## Table of maximum atomic spin moment and gap between filled and empty levels for point defects in crystals that contain sulfur

Here you'll find 16 point defects in crystals that contain sulfur. For each, the maximum atomic spin moment and gap between filled and empty levels were calculated with HSE06 in VASP. All geometries were relaxed with r2SCAN+D3(BJ) first, and the values here were calculated on those.

```
crystal,crystal structure,defect,max. spin moment of an atom (μB),gap between filled and empty levels (eV)
W2Mo2Te3S5,P3m1,"Bi-doped, cell of 36 atoms",0.41,0.000
TiSnSeS3,P3m1,"Ti-on-Sn antisite (next to 6 S), cell of 36 atoms",0.00,0.093
Ga2In2Se3S,P3m1,"Mn-doped, cell of 32 atoms",4.28,0.035
Sn2SeS3,Cm,8.33% As,0.26,0.000
GeSnSe3S,P3m1,"P-doped, cell of 24 atoms",0.29,0.204
ZrTiSeS3,P3m1,"Se vacancy, cell of 23 atoms",0.61,0.590
AlS,P6_3mc,"I-doped, cell of 48 atoms",0.03,0.000
Hf2TiS6,C2/m,"S vacancy (next to 1 Hf and 2 Ti), cell of 26 atoms",0.70,0.152
W2Se3S,P3m1,"Bi-doped, cell of 24 atoms",0.26,0.000
GaS,R-3m,7.14% C,0.17,0.581
HfSn3S8,Cm,"S vacancy (site 8 of 8), cell of 23 atoms",0.00,0.105
WSeS,P6_3mc,"Cl-doped, cell of 24 atoms",0.31,0.000
Sn2Se3S,P2/m,"P-doped, cell of 24 atoms",0.30,0.362
Sn3Se4S2,P-3m1,"As-doped, cell of 36 atoms",0.27,0.000
Hf2SeS3,P3m1,"Se vacancy, cell of 23 atoms",0.00,0.334
W5Te4Se2S4,Cm,10% Sb,0.35,0.307
```

There is no clear connection between the maximum atomic spin moment and the gap between filled and empty levels for these crystals.